Exercise: bulk moduli for a set of crystals of space group C2/m

The values in the table were not taken from experiment but calculated with PET-OMat-S in UPET: they gave the bulk moduli of 9 crystals of space group C2/m. The mean atomic mass in the table was not a result of the calculations but followed directly from the formula.

```
crystal,mean atomic mass (u),bulk modulus (GPa)
TaW4,183,273
In2Ni3Sn2,92,92
Ge4Sn3Se7,86,43
Fe4Ni3Pt,74,172
Ta2O5,63,80
Fe6Ru,62,141
Na2TaNbP4,55,57
YAl4N5,27,149
Mg3MnO4,24,144
```

In this table, the mean atomic mass and the bulk modulus showed no clear relation to each other. At one end of the range stood TaW4, with a bulk modulus of 273 GPa, the highest bulk modulus in the table. At the other end stood Ge4Sn3Se7, with 43 GPa.